### Results for crystals of space group I-4m2: Debye temperature, minimum direct gap and effective hole mass

Calculations with PBEsol, run in VASP 6.6.1, provide the Debye temperature, minimum direct gap and effective hole mass of the 15 crystals of space group I-4m2 below.

| crystal | elastic Debye temperature (K) | minimum direct gap (eV) | hole mass (mₑ) |
|---|---|---|---|
| AlGa2SbP2 | 362.41 | 0.47 | 0.162 |
| BeCd2Te2Se | 207.37 | 0.94 | 0.210 |
| LaTaSi2O8 | 513.91 | 3.16 | 1.232 |
| YTaSi2O8 | 622.16 | 3.62 | 2.432 |
| AlIn4P5 | 322.40 | 0.96 | 0.175 |
| SiGe | 449.89 | 0.47 | 0.144 |
| Cd5TeSe4 | 175.85 | 0.36 | 0.122 |
| Al3AsP2 | 469.07 | 1.74 | 0.305 |
| Ga2InB2N5 | 722.34 | 1.63 | 0.462 |
| Ti2SiGeO8 | 698.85 | 2.80 | 2.000 |
| AlGa2As3 | 345.98 | 0.83 | 0.126 |
| AlB2AsP2 | 677.05 | 0.55 | 0.281 |
| ScTaSi2O8 | 686.40 | 3.94 | 2.463 |
| AlIn2SbP2 | 277.08 | 0.39 | 0.117 |
| TiSi2SnO8 | 692.93 | 2.97 | 1.927 |

Of all entries, Ga2InB2N5 has the highest Debye temperature (722.34 K) and Cd5TeSe4 the lowest Debye temperature (175.85 K). The effective hole mass and the Debye temperature mostly rise together: a larger effective hole mass usually comes with a higher Debye temperature.

Compared with Ga2InB2N5, YTaSi2O8 has a larger effective hole mass (2.432 mₑ against 0.462 mₑ) and still a Debye temperature that is lower (622.16 K against 722.34 K). In the series ScTaSi2O8 686.40 K, YTaSi2O8 622.16 K, LaTaSi2O8 513.91 K, one element moves down its group of the periodic table, and the Debye temperature falls at each step.